**Crystals of space group R-3m that contain titanium and their density of states near the Fermi level, density and lattice parameter a**

Below are the density of states near the Fermi level, density and lattice parameter a of 6 crystals of space group R-3m that contain titanium. All values come from LDA calculations run in the unnamed plane-wave code.

```
crystal,DOS within 0.2 eV of the Fermi level (states/eV per atom),density (g/cm³),a (Å)
TiWC2,0.31,10.81,3.024
Ti5Al2C3,0.31,4.34,3.023
TiGe,0.86,6.52,2.894
MgTi,0.69,3.37,2.837
TiAl,1.06,3.93,2.816
TiCu,1.01,6.99,2.611
```

Looking across the table, lattice parameter a tends to fall as density of states near the Fermi level rises, although the trend is not strict. For TiGe and MgTi, things go the other way: TiGe leads in density of states near the Fermi level with 0.86 states/eV per atom against 0.69 states/eV per atom, but its lattice parameter a is larger, at 2.894 Å compared with 2.837 Å.